We look at 11 crystals of space group P-4m2 that contain nitrogen in this table. The columns hold the density of states near the Fermi level and lattice parameter a. Every value was calculated with GPAW 26.7.0 using PBE.

| crystal | DOS within 0.2 eV of the Fermi level (states/eV per atom) | a (Å) |
|---|---|---|
| Cu2NF | 0.34 | 2.9377 |
| KCuWN2 | 0.59 | 3.6950 |
| Cu2BrN | 0.59 | 3.3312 |
| KCuMoN2 | 0.58 | 3.6434 |
| RbScNiN2 | 0.18 | 3.8648 |
| Cu2IN | 0.72 | 3.6808 |
| LiAuPbN2 | 0.27 | 3.9399 |
| Cu2NCl | 0.46 | 3.1505 |
| B2SbN | 0.36 | 2.7314 |
| RbScCuN2 | 0.52 | 3.8622 |
| RbScFeN2 | 0.42 | 3.8826 |

Start with the extremes. LiAuPbN2 has the largest lattice parameter a in the table, at 3.9399 Å. B2SbN has the smallest, at 2.7314 Å. In this table, knowing the lattice parameter a of a crystal tells you little about its density of states near the Fermi level. The two are not clearly linked. Now group the crystals. Take the 3 that contain rubidium. Their lattice parameter a averages 3.8699 Å. For the rest, the average is 3.3887 Å. The lattice parameter a of RbScNiN2 is 3.8648 Å. That of RbScCuN2 is 3.8622 Å, almost the same. The density of states near the Fermi level values are 0.18 states/eV per atom and 0.52 states/eV per atom. These differ clearly.